### Defect formation energy and outward shift of the neighbours of point defects in crystals that contain sulfur

Calculations with PBE, carried out in CP2K, yielded the defect formation energy and outward shift of the neighbours of the 9 point defects in crystals that contain sulfur shown in the table.

| crystal | crystal structure | defect | defect formation energy (eV) | mean outward shift of neighbours (Å) |
|---|---|---|---|---|
| PtS | P4_2/mmc | Pt vacancy, −1% biaxial strain in the (001) plane, cell of 31 atoms | 1.31 | -0.05 |
| NiS | NiAs type | Ni vacancy, cell of 35 atoms | -0.65 | -0.04 |
| TiSeS | – | S-on-Se antisite, sheet, cell of 36 atoms | -0.29 | -0.03 |
| W2MoS6 | – | Mo-on-W antisite (site 1 of 2), sheet, cell of 27 atoms | -0.11 | 0.01 |
| ZrSiS | P4/nmm | S-on-Si antisite, cell of 24 atoms | 0.47 | 0.03 |
| WS2 | – | S-on-W antisite, sheet, cell of 36 atoms | 7.48 | 0.07 |
| ZnCo2S4 | spinel | Co vacancy, cell of 27 atoms | 3.16 | 0.07 |
| NbS2 | – | S-on-Nb antisite, sheet, cell of 36 atoms | 1.14 | 0.12 |
| ZrSO | P4/nmm | Zr vacancy, cell of 23 atoms | 10.32 | 0.17 |

A general tendency is observed for the defect formation energy and the outward shift of the neighbours to rise together. The tendency is not followed by the Pt vacancy in PtS and the Mo-on-W antisite in W2MoS6. Although the defect formation energy of the Pt vacancy in PtS is higher (1.31 eV against -0.11 eV), its outward shift of the neighbours is smaller than that of the Mo-on-W antisite in W2MoS6 (-0.05 Å against 0.01 Å). Values of defect formation energy extend from -0.65 eV, calculated for the Ni vacancy in NiS, up to 10.32 eV, calculated for the Zr vacancy in ZrSO. The energies listed are for neutral defects, the atoms being exchanged with the pure elements.